Point defects in crystals that contain carbon: density of states near the Fermi level and substitution energy

Below are the density of states near the Fermi level and substitution energy of 14 point defects in crystals that contain carbon. They come from PBEsol calculations in VASP.

| crystal | crystal structure | defect | DOS within 0.4 eV of the Fermi level (states/eV per atom) | substitution energy (eV) |
|---|---|---|---|---|
| Cr4AlGaC2 | P-6m2 | Cd-doped, cell of 32 atoms | 0.86 | 1.155 |
| MgNi3C | Pm-3m | S-doped, cell of 40 atoms | 0.59 | -0.632 |
| Ti4CN | Cmmm | Mo-doped, cell of 24 atoms | 0.54 | 0.558 |
| TaVC2 | I4_1/amd | Mo-doped, cell of 32 atoms | 0.51 | 1.221 |
| Nb2CN | P-3m1 | Bi-doped, +2% biaxial strain in the (0001) plane, cell of 36 atoms | 0.38 | 6.378 |
| Ti4CN3 | R-3m | B-doped, cell of 32 atoms | 0.36 | 1.017 |
| TaNb2C3 | P-3m1 | W-doped, cell of 24 atoms | 0.34 | 1.589 |
| Zr6CN5 | P2/m | P-doped, cell of 24 atoms | 0.31 | 3.089 |
| ZrNb3C4 | R-3m | P-doped, cell of 32 atoms | 0.31 | 0.943 |
| In4CN3 | Pm-3m | As-doped, cell of 32 atoms | 0.30 | -0.907 |
| ZrHf2CN2 | P3m1 | S-doped, cell of 24 atoms | 0.28 | 0.475 |
| Hf5C2N3 | R-3m | S-doped, cell of 30 atoms | 0.24 | 2.132 |
| Hf2CN | C2/m | Mo-doped, cell of 32 atoms | 0.22 | 2.883 |
| SnGeSiC | P6_3mc | In-doped, cell of 32 atoms | 0.14 | 1.288 |

The highest substitution energy in the table belongs to Bi-doped Nb2CN (6.378 eV). The lowest substitution energy belongs to As-doped In4CN3 (-0.907 eV). No clear trend connects the density of states near the Fermi level with the substitution energy in this set. The mean substitution energy is 2.970 eV among the 3 crystals that contain niobium and 1.116 eV among the remaining ones. The defects are neutral, and their energies are given for exchange of atoms with the pure elements.